# Data on Young's modulus, elastic constant C44 and bulk modulus for crystals that contain magnesium

Using SevenNet with SevenNet-0, we calculated the Young's modulus, elastic constant C44 and bulk modulus of 15 crystals that contain magnesium, and the results are collected in the table.

| crystal | Young's modulus (GPa) | C44 (GPa) | bulk modulus (GPa) |
|---|---|---|---|
| Mg2Sb (antifluorite) | 28.52 | 11.3 | 36.05 |
| MgZn5Cd2Se8 (P3m1) | 46.46 | 14.3 | 50.76 |
| La6MgInC2 (P4/mmm) | 52.02 | 15.6 | 56.02 |
| MgZn3Se4 (P3m1) | 55.16 | 17.8 | 53.57 |
| MgS (wurtzite) | 55.72 | 20.2 | 52.36 |
| Mg2CdCu (Heusler) | 29.67 | 25.5 | 61.54 |
| MgAg (CsCl type) | 33.47 | 27.6 | 59.09 |
| MgSe (zinc blende) | 52.45 | 28.2 | 47.85 |
| MgAuPt4 (P-6) | 96.47 | 28.4 | 181.87 |
| Mg3ZnSe4 (Pm-3m) | 84.36 | 36.1 | 67.87 |
| MgZnCdO3 (P3m1) | 139.91 | 45.1 | 157.68 |
| MgZnSi2O6 (R3) | 225.84 | 54.4 | 178.47 |
| Mg4Zn3O7 (R-3m) | 181.06 | 58.0 | 152.30 |
| MgPd2Pt5 (I4/mmm) | 121.01 | 65.0 | 184.63 |
| Mg6CdO7 (I4/mmm) | 194.68 | 82.6 | 149.08 |

Crystals with a higher elastic constant C44 mostly have a higher Young's modulus as well, though not without exceptions. For Mg2CdCu (elastic constant C44 25.5 GPa, Young's modulus 29.67 GPa) and La6MgInC2 (elastic constant C44 15.6 GPa, Young's modulus 52.02 GPa), the tendency fails: the higher elastic constant C44 belongs to Mg2CdCu, yet its Young's modulus is lower.